### Poisson's ratio, linear thermal expansion coefficient at 300 K and longitudinal speed of sound of crystals that contain titanium

The table below lists the Poisson's ratio, linear thermal expansion coefficient at 300 K and longitudinal speed of sound of 10 crystals that contain titanium, all calculated with PBEsol in Quantum ESPRESSO.

```
crystal	structure	Poisson's ratio	linear thermal expansion at 300 K (×10⁻⁶/K)	longitudinal speed of sound (km/s)
HfTiB4	Pmmm	0.1306	4.8	8.601
Ti2MoB6	R-3m	0.1631	5.2	10.505
TiOs	CsCl type	0.2719	5.5	5.772
Ti2AlB6	R-3m	0.1518	5.8	11.364
TiTaCN	P4/mmm	0.2304	6.0	7.628
Ti2VC3	I4/mmm	0.2119	6.4	10.235
TiPtGe	half-Heusler	0.3299	6.9	5.013
TiRu2Si	P4/mmm	0.2770	7.0	7.123
TiBe	CsCl type	0.2535	7.4	7.822
TiAl	P4/mmm	0.2468	9.2	7.451
```

The longitudinal speed of sound ranges from 5.013 km/s for TiPtGe up to 11.364 km/s for Ti2AlB6. As a rule, though not without exceptions, the crystals whose longitudinal speed of sound is higher are those whose Poisson's ratio is lower. Not every pair follows the trend. Compare Ti2MoB6 and HfTiB4: the longitudinal speed of sound is 10.505 km/s for Ti2MoB6 and 8.601 km/s for HfTiB4, while the Poisson's ratio is 0.1631 and 0.1306, so here the Poisson's ratio is higher for the crystal whose longitudinal speed of sound is higher. A mean longitudinal speed of sound of 10.157 km/s is found for the 3 crystals that contain boron, against 7.292 km/s for all the others.